**Calculated minimum optical phonon frequency, maximum zone-centre phonon frequency without LO shift and effective hole mass for crystals of three elements**

Quantum ESPRESSO 7.5 was used with rev-vdW-DF2 for all entries. The table holds minimum optical phonon frequency, maximum zone-centre phonon frequency without LO shift and effective hole mass. It covers 9 crystals of three elements.

```
crystal            min. optical phonon at Γ (cm⁻¹)  max. phonon at Γ, no LO shift (cm⁻¹)  hole mass (mₑ)
BSbN2 (P-3m1)                                12.69                                 733.9            0.58
LiSbO2 (P4mm)                               237.55                                 517.1            0.99
MgSnS2 (P4mm)                                67.63                                 366.1            0.73
ZnSnO2 (P4mm)                               145.27                                 516.7            0.91
InB2N3 (P6_3/mcm)                           −28.30                                1145.3            1.07
SiSnC2 (P-6m2)                             −183.91                                 894.0            0.59
CrWSe4 (P-6m2)                               24.86                                 387.1            1.38
Al2SeS (R3m)                                 74.35                                 464.7            0.52
CdPbO2 (P4mm)                               104.61                                 459.5            1.06
```

The effective hole mass and the maximum zone-centre phonon frequency without LO shift show no clear relation in this table. The top value of the effective hole mass belongs to CrWSe4: 1.38 mₑ. The bottom value belongs to Al2SeS: 0.52 mₑ. Compare InB2N3 with CdPbO2. The effective hole mass is almost equal, 1.07 mₑ against 1.06 mₑ. The maximum zone-centre phonon frequency without LO shift is not: 1145.3 cm⁻¹ against 459.5 cm⁻¹.

This table has a convention worth knowing. Imaginary frequencies appear as negative values. When one shows up, the structure is not stable in this form.